The following table gives the maximum gap near the Fermi level and maximum atomic spin moment of 8 aluminium-doped crystals that contain nitrogen, as calculated in VASP with r2SCAN.

| crystal | crystal structure | defect | max. gap near the Fermi level (eV) | max. spin moment of an atom (μB) |
|---|---|---|---|---|
| CuPN2 | I-42d | Al-doped, cell of 32 atoms | 2.266 | 0.201 |
| SiGe3Sn2N8 | Pm | Al-doped, cell of 28 atoms | 1.996 | 0.178 |
| CuBC4N4 | P-43m | Al-doped, cell of 40 atoms | 2.387 | 0.168 |
| Si2Ge3SnN8 | Pm | Al-doped, cell of 28 atoms | 2.562 | 0.148 |
| Zr3Ge3N8 | C2 | Al-doped, cell of 28 atoms | 1.936 | 0.135 |
| Si3Ge3N8 | C2 | Al-doped, cell of 28 atoms | 3.276 | 0.099 |
| Ti5SiN8 | I-4 | Al-doped, cell of 28 atoms | 1.462 | 0.063 |
| Si5GeN8 | I-4 | Al-doped, cell of 56 atoms | 4.050 | 0.058 |

In this table, the maximum gap near the Fermi level and the maximum atomic spin moment show no clear relation to each other. The maximum atomic spin moment ranges from 0.058 μB for Al-doped Si5GeN8 to 0.201 μB for Al-doped CuPN2. The 5 crystals that contain silicon have a mean maximum atomic spin moment of 0.109 μB. For the others, the mean is 0.168 μB.